For this exercise, 8 films that contain aluminium were calculated with LDA in GPAW 26.7.0, and the table gives their electron affinity, band gap and ionisation energy. The structures were not relaxed with the same method: that step was done earlier with PBEsol.

| crystal | crystal structure | film | electron affinity (eV) | band gap (eV) | ionisation energy (eV) |
|---|---|---|---|---|---|
| GaAlAs2(110) | Pmn2_1 | 7.2 Å | 3.975 | 0.6 | 4.5 |
| AlInSbAs(11-20) | P3m1 | 10.8 Å | 4.192 | 0.9 | 5.0 |
| Al2TeC(11-20) | R3m | 3.6 Å | 3.816 | 1.4 | 5.2 |
| Al3InAs4(010) | Cm | 6.1 Å | 5.027 | 0.3 | 5.4 |
| Al3SbAsP(010) | Cm | 8.2 Å | 4.506 | 1.0 | 5.5 |
| Al2GaP3(010) | Imm2 | 17.4 Å | 4.530 | 1.1 | 5.6 |
| Al3AsP2(11-20) | P3m1 | 5.9 Å | 5.367 | 0.3 | 5.7 |
| Al5GaN6(10-10) | – | 9 Å, Al at the surface | 3.281 | 2.9 | 6.1 |

Crystals with a larger band gap mostly have a smaller electron affinity. Not every pair follows this. Although Al2GaP3(010) has a larger band gap than GaAlAs2(110) (1.1 eV against 0.6 eV), its electron affinity is larger (4.530 eV against 3.975 eV). Averaged over the 5 crystals that contain arsenic, the band gap is 0.6 eV, against 1.8 eV for the remaining crystals.